In SIESTA 5.4.2, we ran PBEsol calculations on 9 crystals that contain oxygen. The table holds the resulting band gaps. The structures used here come from an earlier relaxation with PBE, not with the method of the present calculations. The mean atomic mass follows from the formula of each crystal, so it is not a calculated result.

```
crystal            band gap (eV)  mean atomic mass (u)
TiV3O8 (Immm)              0.000                  27.4
MnNiPd2O4 (C2/m)           0.000                  48.8
CdCu2SiO4 (P-3m1)          0.000                  41.4
WO3 (P6/mmm)               0.447                  58.0
NaLiCo2O4 (C2/m)           0.680                  26.5
RbLiNb2O6 (R32)            1.556                  37.4
TiGeO4 (P-4m2)             1.726                  30.7
NbAlO4 (P-4m2)             2.076                  30.6
ZrHfO4 (P2_1)              3.868                  55.6
```

No clear connection between the mean atomic mass and the band gap can be seen in this table.

Measured band gaps are usually larger than those calculated with PBEsol.